For 10 crystals of four elements, we calculated the volume per atom and density. The calculations used PBE and were carried out in CP2K 2026.2. No calculation was needed for the mean atomic mass. The chemical formula fixes it.

| crystal | volume per atom (Å³) | mean atomic mass (u) | density (g/cm³) |
|---|---|---|---|
| Pb6TeSe3S2 (Cm) | 31.59 | 139.3 | 7.32 |
| HfCo3Ir3As4 (Amm2) | 14.56 | 112.0 | 12.77 |
| Cd4Te2SeS (Pm) | 32.21 | 102.0 | 5.26 |
| NbAlCoRh (P4mm) | 13.79 | 70.4 | 8.48 |
| TiAl2Ni2W (Imm2) | 13.50 | 67.2 | 8.26 |
| ScTi2TlS6 (Pmm2) | 22.31 | 53.7 | 4.00 |
| CoNiPtSi6 (Imm2) | 14.11 | 53.5 | 6.29 |
| Co2IrRuSi8 (R3m) | 14.10 | 53.0 | 6.24 |
| CoNi2RuSi8 (Cmmm) | 13.65 | 41.8 | 5.09 |
| YTi2TaO8 (I-4m2) | 12.63 | 41.1 | 5.41 |

The volume per atom is largest for Cd4Te2SeS (32.21 Å³) and smallest for YTi2TaO8 (12.63 Å³). Look down the table, and a pattern appears. A higher mean atomic mass generally goes with a larger volume per atom. The tendency does not hold for TiAl2Ni2W and Co2IrRuSi8. Of the two, TiAl2Ni2W has the higher mean atomic mass, at 67.2 u compared with 53.0 u. But its volume per atom of 13.50 Å³ is smaller than the 14.10 Å³ of Co2IrRuSi8. NbAlCoRh and ScTi2TlS6 also go against the trend. NbAlCoRh has the higher mean atomic mass, at 70.4 u against 53.7 u. Yet its volume per atom of 13.79 Å³ is smaller than the 22.31 Å³ of ScTi2TlS6. ScTi2TlS6 and CoNiPtSi6 have nearly the same mean atomic mass, 53.7 u and 53.5 u. Their volume per atom differs clearly, 22.31 Å³ against 14.11 Å³. Split the table in two. The 3 crystals that contain sulfur average 28.70 Å³ in volume per atom, and the remaining ones average 13.76 Å³.